**Computed shear modulus and lattice parameter a for crystals of space group Pmn2_1 that contain boron**

The table below lists the shear modulus and lattice parameter a of 13 crystals of space group Pmn2_1 that contain boron, all calculated with PET-OMat-S in UPET.

| crystal | shear modulus (GPa) | a (Å) |
|---|---|---|
| ZnGeB2C | 52.50 | 2.7999 |
| CdGeB2C | 43.48 | 2.8546 |
| HgGeB2C | 36.55 | 2.8692 |
| MnFeB2 | 154.22 | 2.9714 |
| FeCoB2 | 139.84 | 3.0002 |
| TiFeB2 | 167.20 | 3.0119 |
| MnCoB2 | 148.96 | 3.0122 |
| CrFeBAs | 48.04 | 3.0277 |
| CoNiB2 | 121.82 | 3.0280 |
| CoPdB2 | 81.82 | 3.0970 |
| NdCoB2 | 46.61 | 3.1038 |
| ScTaB2 | 160.94 | 3.1411 |
| CaMgB8 | 120.90 | 4.3932 |

We find no obvious pattern linking the shear modulus to the lattice parameter a across the table.